Maximum atomic spin moment and formation energy in crystals that contain zirconium

The values in the following table are the maximum atomic spin moment and formation energy of 16 crystals that contain zirconium. I obtained them from PBEsol calculations carried out in the unnamed code. Unlike the other columns, the mean atomic mass comes from the formula and not from any calculation.

```json
[
  {"crystal": "ZrTi2NbGe4O16 (I222)", "mean atomic mass (u)": 34.43, "max. spin moment of an atom (μB)": 0.024, "formation energy (eV/atom)": -2.33},
  {"crystal": "ZrTi2VN4 (C2/m)", "mean atomic mass (u)": 36.74, "max. spin moment of an atom (μB)": 0.558, "formation energy (eV/atom)": -1.69},
  {"crystal": "ZrVN2Cl (I-4m2)", "mean atomic mass (u)": 41.13, "max. spin moment of an atom (μB)": 1.212, "formation energy (eV/atom)": -0.94},
  {"crystal": "ZrFeN2Cl (F222)", "mean atomic mass (u)": 42.11, "max. spin moment of an atom (μB)": 2.371, "formation energy (eV/atom)": -0.63},
  {"crystal": "ZrCrCN (P3m1)", "mean atomic mass (u)": 42.31, "max. spin moment of an atom (μB)": 1.397, "formation energy (eV/atom)": -0.42},
  {"crystal": "ZrFeBC (P4mm)", "mean atomic mass (u)": 42.47, "max. spin moment of an atom (μB)": 0.978, "formation energy (eV/atom)": -0.43},
  {"crystal": "ZrNbV2N4 (P4/mmm)", "mean atomic mass (u)": 42.76, "max. spin moment of an atom (μB)": 0.385, "formation energy (eV/atom)": -1.26},
  {"crystal": "Sr3ZrRhO7 (I4mm)", "mean atomic mass (u)": 47.42, "max. spin moment of an atom (μB)": 0.569, "formation energy (eV/atom)": -2.55},
  {"crystal": "Zr3VN4 (Cmmm)", "mean atomic mass (u)": 47.58, "max. spin moment of an atom (μB)": 0.896, "formation energy (eV/atom)": -1.67},
  {"crystal": "Zr4CrN5 (Immm)", "mean atomic mass (u)": 48.69, "max. spin moment of an atom (μB)": 2.207, "formation energy (eV/atom)": -1.61},
  {"crystal": "Zr3CrMo2N6 (P3m1)", "mean atomic mass (u)": 50.13, "max. spin moment of an atom (μB)": 1.711, "formation energy (eV/atom)": -0.98},
  {"crystal": "ZrHfCr2C2N2 (P3m1)", "mean atomic mass (u)": 53.22, "max. spin moment of an atom (μB)": 1.462, "formation energy (eV/atom)": -0.44},
  {"crystal": "ZrHfV2N4 (P4/mmm)", "mean atomic mass (u)": 53.45, "max. spin moment of an atom (μB)": 0.726, "formation energy (eV/atom)": -1.41},
  {"crystal": "Ba3ZrOsO7 (I4mm)", "mean atomic mass (u)": 67.12, "max. spin moment of an atom (μB)": 0.104, "formation energy (eV/atom)": -2.61},
  {"crystal": "ZrHf2VN4 (Cmmm)", "mean atomic mass (u)": 69.40, "max. spin moment of an atom (μB)": 0.885, "formation energy (eV/atom)": -1.67},
  {"crystal": "ErZrC2 (R-3m)", "mean atomic mass (u)": 70.63, "max. spin moment of an atom (μB)": 2.840, "formation energy (eV/atom)": -0.43}
]
```

The largest maximum atomic spin moment in the table belongs to ErZrC2 (2.840 μB), the smallest to ZrTi2NbGe4O16 (0.024 μB). On the whole, the maximum atomic spin moment is larger where the formation energy is higher. Compare ZrFeBC and Zr4CrN5. Although the formation energy of ZrFeBC (-0.43 eV/atom) is higher than that of Zr4CrN5 (-1.61 eV/atom), the maximum atomic spin moment of ZrFeBC (0.978 μB) is smaller than that of Zr4CrN5 (2.207 μB). Taking only the 3 crystals that contain oxygen, I get a mean maximum atomic spin moment of 0.232 μB. For the rest the mean is 1.356 μB.